Results for sheets that contain selenium, energy above the bulk and band gap

What follows is a table of energy above the bulk and band gap for 10 sheets that contain selenium, computed with PBE+D3(BJ) in VASP.

| crystal | form | energy above the bulk (J/m²) | band gap (eV) |
|---|---|---|---|
| HfSn3Se4S4 | 2 layers | 0.37 | 0.29 |
| Hf2TeSeS2 | single layer | 0.41 | 0.00 |
| Ga2Sb4Te3Se6 | single layer | 0.42 | 0.68 |
| ScBiSb2Te3Se3 | 2 layers | 0.46 | 0.25 |
| HfTiSe3S | single layer | 0.47 | 0.00 |
| Ta2PdSe3S3 | 2 layers | 0.55 | 0.00 |
| HfTaSe4 | 4 layers | 0.56 | 0.00 |
| ZrPtTe2Se2 | single layer | 0.58 | 0.15 |
| W3SeS5 | 2 layers | 0.58 | 1.34 |
| Pt2TeSe3 | 2 layers | 0.80 | 0.00 |

Comparing band gap with energy above the bulk across the table, I don't see a clear pattern.